Table of outward shift of the neighbours, maximum shift of a host atom and defect formation energy for point defects in crystals that contain tin

This section reports outward shift of the neighbours, maximum shift of a host atom and defect formation energy of 9 point defects in crystals that contain tin, computed with r2SCAN in the unnamed plane-wave code.

\begin{tabular}{lrrrrr}
\hline
crystal & crystal structure & defect & mean outward shift of neighbours (Å) & max. shift of a host atom (Å) & defect formation energy (eV) \\
\hline
Si4SnC5 & I-4m2 & Si-on-C antisite (site 3 of 3), cell of 50 atoms & 0.25 & 0.271 & 3.286 \\
Si2GeSnC2 & I-4m2 & Ge-on-Si antisite, cell of 30 atoms & 0.09 & 0.094 & 0.489 \\
Ca3SnSe4 & Pmmm & Sn-on-Se antisite (site 3 of 3), cell of 32 atoms & 0.09 & 0.137 & 4.174 \\
Ba2GaSnP & P2\_1/m & Ba vacancy (3-fold site), cell of 29 atoms & 0.08 & 0.136 & 4.580 \\
Mg2SnS3 & Immm & Sn vacancy, cell of 29 atoms & 0.04 & 0.188 & -0.307 \\
La5Sn3 & P6\_3/mcm & Sn vacancy, cell of 31 atoms & 0.03 & 0.137 & 1.055 \\
CuAu5Sn6 & R-3 & Sn vacancy, cell of 23 atoms & 0.00 & 0.114 & 1.090 \\
GeSn3O8 & Cmmm & O vacancy (site 1 of 3), cell of 47 atoms & -0.10 & 0.166 & 4.485 \\
CdSnO3 & R32 & O vacancy (4-fold site), cell of 29 atoms & -0.17 & 0.458 & 3.850 \\
\hline
\end{tabular}

In this table the maximum shift of a host atom is largest for the O vacancy in CdSnO3 and smallest for the Ge-on-Si antisite in Si2GeSnC2, with values of 0.458 Å and 0.094 Å. In these data the outward shift of the neighbours is not a useful indicator of the maximum shift of a host atom. Energies are for neutral defects, with the pure elements as the source and sink of exchanged atoms.